Values of minimum direct gap and bulk modulus are given for 18 crystals that contain bromine. They were obtained from PBE+D3(BJ) calculations run in the unnamed code.

\begin{tabular}{lrrr}
\hline
crystal & structure & minimum direct gap (eV) & bulk modulus (GPa) \\
\hline
Ca2BrCl3 & P3m1 & 5.30 & 16.70 \\
Sc2Br3Cl3 & R3 & 3.26 & 14.86 \\
Zn2BrCl3 & P3m1 & 3.22 & 23.91 \\
Sc2Br3F3 & R3 & 3.17 & 21.60 \\
CaCdBr4 & P2/m & 3.02 & 16.72 \\
Cd2BrCl3 & P3m1 & 2.88 & 19.88 \\
Sc2I3Br3 & R3 & 2.34 & 13.82 \\
Bi2I5Br & Cm & 2.23 & 10.67 \\
LiAsBr4 & C2/m & 2.19 & 17.10 \\
NaLiNb2Br12 & Pc & 1.46 & 12.72 \\
Nb2SeS3Br4 & Cm & 1.12 & 26.29 \\
SrHgPBr & Pmm2 & 0.93 & 24.41 \\
Au2BrF & I4\_1md & 0.78 & 24.08 \\
Ga2SbBr & Cm & 0.64 & 16.12 \\
TaBiBr8 & P2/m & 0.64 & 14.61 \\
Ti2BrN2Cl & Pmm2 & 0.59 & 46.58 \\
TaAsBr8 & P2/m & 0.55 & 15.78 \\
TaPBr8 & P2/m & 0.41 & 15.81 \\
\hline
\end{tabular}

The data show no systematic dependence of minimum direct gap on bulk modulus. Sc2Br3Cl3 and TaBiBr8 have almost the same bulk modulus (14.86 GPa and 14.61 GPa) but clearly different minimum direct gap (3.26 eV and 0.64 eV).